The distance to the site's neighbours and change in volume per atom of 12 point defects in crystals that contain tellurium are given in the table. All of them were obtained from calculations with MACE-MPA-0+D3(BJ) in MACE.

```
crystal      crystal structure                      defect  mean distance to neighbours (Å)  change in volume (%)
Bi2Te3                    R-3m                    7.14% Pb                           3.2141                -0.050
ScSbTeSe2                  R3m   I-doped, cell of 35 atoms                           3.1193                 1.282
Bi2TeI                    R-3m                      25% Cl                           2.8120                -1.409
Ga2TeSe                     Cm   I-doped, cell of 36 atoms                           2.8119                 0.035
W3MoTe2Se6                P3m1  Sb-doped, cell of 48 atoms                           2.7469                 0.315
AlGaIn2Te4                P3m1  Ge-doped, cell of 32 atoms                           2.7350                 0.065
MoTeS                    P-3m1                    8.33% Re                           2.6988                -0.423
Ga2In2TeSe3               P3m1                    8.33% Cl                           2.6942                -1.109
GaIn3TeSe3                P3m1  Ge-doped, cell of 32 atoms                           2.6845                -1.119
Ga3InTe2Se2               P3m1                    16.7% Si                           2.5730                -0.959
Mo2TeSeS2                 P3m1  Cl-doped, cell of 24 atoms                           2.5407                 0.999
Zn3CdTeSe3                Pmm2   S-doped, cell of 32 atoms                           2.4628                -0.868
```

The distance to the site's neighbours is largest for Bi2Te3 with 7.14% Pb (3.2141 Å) and smallest for S-doped Zn3CdTeSe3 (2.4628 Å). If you sort the crystals by distance to the site's neighbours, the change in volume per atom jumps around without any clear trend. A similar distance to the site's neighbours does not guarantee a similar change in volume per atom. Bi2TeI with 25% Cl and I-doped Ga2TeSe sit at 2.8120 Å and 2.8119 Å, yet their change in volume per atom values are -1.409 % and 0.035 %.